**Electron affinity, band gap and ionisation energy of films with (100) faces**

Calculations with LDA, run in VASP 6.6.1, supply the electron affinity, band gap and ionisation energy of the 8 films with (100) faces in the table. A prior relaxation with r2SCAN supplies the crystal structures for these calculations.

| crystal | crystal structure | film | electron affinity (eV) | band gap (eV) | ionisation energy (eV) |
|---|---|---|---|---|---|
| ZnSn2O3(100) | C2/m | 4.4 Å | 4.1 | 0.8 | 4.90 |
| YOF(100) | P4/nmm | 5.7 Å | 1.6 | 3.4 | 4.98 |
| Ag2S3(100) | Fdd2 | 12.0 Å | 4.7 | 0.9 | 5.64 |
| ScIn2N3(100) | Cmc2_1 | 10.7 Å | 4.6 | 1.1 | 5.77 |
| NbVBi2O8(100) | I-4m2 | 11.1 Å | 5.1 | 2.5 | 7.59 |
| CO2(100) | P4_12_12 | 4.0 Å | 3.6 | 4.6 | 8.27 |
| MgSb2O6(100) | P4_2/mnm | 9.5 Å | 6.7 | 1.8 | 8.48 |
| SiO2(100) | rutile | 4.2 Å | 4.5 | 4.7 | 9.20 |

The ionisation energy ranges from 4.90 eV for ZnSn2O3(100) to 9.20 eV for SiO2(100). The band gap and the ionisation energy mostly rise together in this table. YOF(100) and ScIn2N3(100) run against this trend: YOF(100) has the larger band gap (3.4 eV against 1.1 eV), yet its ionisation energy is lower, 4.98 eV against 5.77 eV.